### Point defects in crystals that contain oxygen: change in volume per atom and distance to the site's neighbours

What follows is a table of 6 point defects in crystals that contain oxygen, each given with its change in volume per atom and distance to the site's neighbours. None of these figures was measured: they come from calculations with MACE-MPA-0, carried out in MACE.

| crystal | crystal structure | defect | change in volume (%) | mean distance to neighbours (Å) |
|---|---|---|---|---|
| Ta2O5 | Pmmn | 12.5% Al | -1.8 | 1.94 |
| InNi2SbO6 | R3 | Sn-doped, cell of 40 atoms | 0.2 | 2.14 |
| HfO2 | Pca2_1 | 12.5% Zr | 0.7 | 2.18 |
| Sc2AlGaO6 | Cm | 12.5% Mg | 1.1 | 1.96 |
| CaTa4O11 | P6_322 | S-doped, cell of 32 atoms | 1.8 | 2.44 |
| BaTiO3 | Amm2 | S-doped, cell of 40 atoms | 4.0 | 2.35 |

The largest change in volume per atom in the table belongs to S-doped BaTiO3 (4.0 %), the smallest to Ta2O5 with 12.5% Al (-1.8 %). There is a general tendency for the distance to the site's neighbours to be larger where the change in volume per atom is larger. The tendency does not hold everywhere. For Sc2AlGaO6 with 12.5% Mg, the change in volume per atom is 1.1 %, above the 0.2 % of Sn-doped InNi2SbO6, but the distance to the site's neighbours of Sc2AlGaO6 with 12.5% Mg, 1.96 Å, is smaller than that of Sn-doped InNi2SbO6, 2.14 Å.